### Mean nearest-neighbour distance and formation energy of crystals of space group Imm2 that contain nitrogen

Here we look at 10 crystals of space group Imm2 that contain nitrogen. Their mean nearest-neighbour distance and formation energy were calculated in the unnamed plane-wave code with r2SCAN, and the table below shows the results.

```
crystal       mean nearest-neighbour distance (Å)  formation energy (eV/atom)
In5AsP3N                                    2.467                      -0.229
WMoN2                                       2.162                      -0.298
Ga5AsP3N                                    2.271                      -0.387
Al5AsP3N                                    2.260                      -0.717
Y2Sc2Ga2InN7                                2.206                      -1.137
TaVN2                                       2.116                      -1.314
HfNb3N4                                     2.226                      -1.365
TiTaN2                                      2.161                      -1.444
ZrTiVN3                                     2.106                      -1.616
Hf3Ti3N8                                    1.997                      -1.691
```

Of all the crystals here, In5AsP3N has the highest formation energy (-0.229 eV/atom), while Hf3Ti3N8 has the lowest (-1.691 eV/atom). On the whole, the mean nearest-neighbour distance rises along with the formation energy: where the formation energy is higher, the mean nearest-neighbour distance is usually larger too. Not every pair follows the trend. Compare WMoN2 and Al5AsP3N: the formation energy is -0.298 eV/atom for WMoN2 and -0.717 eV/atom for Al5AsP3N, while the mean nearest-neighbour distance is 2.162 Å and 2.260 Å, so here the mean nearest-neighbour distance is smaller for the crystal whose formation energy is higher. If we split the table into the 3 crystals that contain phosphorus and the remaining ones, the mean formation energy is -0.444 eV/atom for the first group and -1.266 eV/atom for the second.